For 14 crystals with the wurtzite structure, elastic constant C13, mean nearest-neighbour distance and lattice parameter c as calculated with PBE using CP2K.

```
crystal  C13 (GPa)  mean nearest-neighbour distance (Å)  c (Å)
InSb            19                                 2.88   7.72
GePb            21                                 2.79   7.48
AlSb            23                                 2.70   7.25
SiSn            19                                 2.63   7.07
SiGe            23                                 2.43   6.53
AlP             39                                 2.38   6.39
ZnS             40                                 2.36   6.32
CdO             74                                 2.23   5.83
InN             75                                 2.19   5.82
ZnO             92                                 2.01   5.31
WC             221                                 1.98   5.97
GaN             82                                 1.98   5.26
BP              21                                 1.96   5.31
BN              53                                 1.57   4.23
```

Of all entries, InSb has the largest lattice parameter c and BN the smallest lattice parameter c, with 7.72 Å and 4.23 Å. Mostly, a crystal with a larger mean nearest-neighbour distance also has a larger lattice parameter c. InN and WC go against this. InN has the larger mean nearest-neighbour distance (2.19 Å against 1.98 Å) but a smaller lattice parameter c (5.82 Å against 5.97 Å). Crystals that contain nitrogen (3 of them) average 5.10 Å in lattice parameter c, against 6.47 Å for the others.